Exercise on crystals of three elements: transverse speed of sound, Poisson's ratio and elastic constant C44

Using UPET at the PET-OMat-S level, we computed the transverse speed of sound, Poisson's ratio and elastic constant C44 of 16 crystals of three elements. The table collects these results. No calculation is behind the mean atomic mass. The formula of each crystal determines it.

| crystal | structure | transverse speed of sound (km/s) | Poisson's ratio | C44 (GPa) | mean atomic mass (u) |
|---|---|---|---|---|---|
| LaPbBi2 | P4/mmm | 1.3 | 0.35 | 25.99 | 191.02 |
| Cd3PbSe4 | Pm-3m | 1.9 | 0.29 | 21.55 | 107.54 |
| In2CuSn | P4/mmm | 1.1 | 0.42 | 7.88 | 102.97 |
| CdHgS2 | P-4m2 | 1.7 | 0.35 | 25.39 | 94.28 |
| CuAgRh | P3m1 | 2.3 | 0.34 | 40.93 | 91.44 |
| In2Ni2Cu | P3m1 | 1.9 | 0.37 | 26.05 | 82.11 |
| Co2Ni2Ag | R-3m | 2.7 | 0.32 | 49.39 | 68.62 |
| NbFeP | half-Heusler | 3.8 | 0.28 | 96.33 | 59.91 |
| Fe2Co3Ni3 | P4mm | 3.1 | 0.28 | 130.68 | 58.07 |
| Ti2CoCu | P4/nmm | 3.1 | 0.31 | 74.26 | 54.55 |
| SiSn3C4 | P-43m | 4.1 | 0.21 | 127.91 | 54.03 |
| AlCo6P4 | P-6m2 | 3.4 | 0.33 | 65.33 | 45.86 |
| Al2NiCu | R3m | 2.9 | 0.33 | 47.88 | 44.05 |
| TiNbN2 | P-6m2 | 5.3 | 0.23 | 154.56 | 42.20 |
| Ni3SeO6 | R3 | 3.8 | 0.28 | 74.11 | 35.10 |
| Si11GeC2 | R3m | 4.6 | 0.24 | 55.55 | 28.97 |

No crystal in the table exceeds TiNbN2 in elastic constant C44 (154.56 GPa), and none falls below In2CuSn (7.88 GPa). Crystals with a higher transverse speed of sound mostly have a higher elastic constant C44 as well, although this is a tendency rather than a strict rule. The tendency does not hold for Si11GeC2 and Fe2Co3Ni3. The transverse speed of sound of Si11GeC2 is higher, 4.6 km/s against 3.1 km/s, but its elastic constant C44, 55.55 GPa, is lower than that of Fe2Co3Ni3, 130.68 GPa.